VASP was used to calculate the minimum optical phonon frequency, electronic permittivity, band gap and maximum zone-centre phonon frequency without LO shift of 12 crystals of three elements with PBE, and the results were entered in the table.

```
crystal  structure  min. optical phonon at Γ (cm⁻¹)  electronic relative permittivity  band gap (eV)  max. phonon at Γ, no LO shift (cm⁻¹)
YGaN2         R-3m                               79                              9.14            1.6                                   568
CaBi2O4       Cmcm                              -97                              7.16            1.1                                   487
MgCdS2        R-3m                              107                              6.89            1.4                                   273
LiBiO2        R-3m                             -180                              6.23            1.2                                   406
Sr2IN         R-3m                               60                              5.54            1.8                                   337
TiGe3O8       C2/m                              110                              5.29            1.6                                   776
AlB2N3        Imm2                              353                              4.78            3.1                                   928
ScAl3O6      P-3m1                              137                              3.68            4.1                                   734
LiGaO2    P6_3/mmc                             -201                              3.57            2.7                                   921
K2PtH6       Fm-3m                              102                              2.74            4.0                                  2082
CsNaF2        R-3m                               71                              2.24            5.5                                   254
Li3SbO4      P-43m                             -189                              2.13            3.3                                   740
```

- The highest minimum optical phonon frequency was calculated for AlB2N3, at 353 cm⁻¹, and the lowest minimum optical phonon frequency for LiGaO2, at -201 cm⁻¹.
- No clear relation between the minimum optical phonon frequency and the band gap appeared in this table.
- A mean minimum optical phonon frequency of -190 cm⁻¹ was found for the 3 crystals that contain lithium, compared with 102 cm⁻¹ for the remainder.

In the table of phonon frequencies, negative values stood for imaginary frequencies, which showed that the structure was not stable in this form.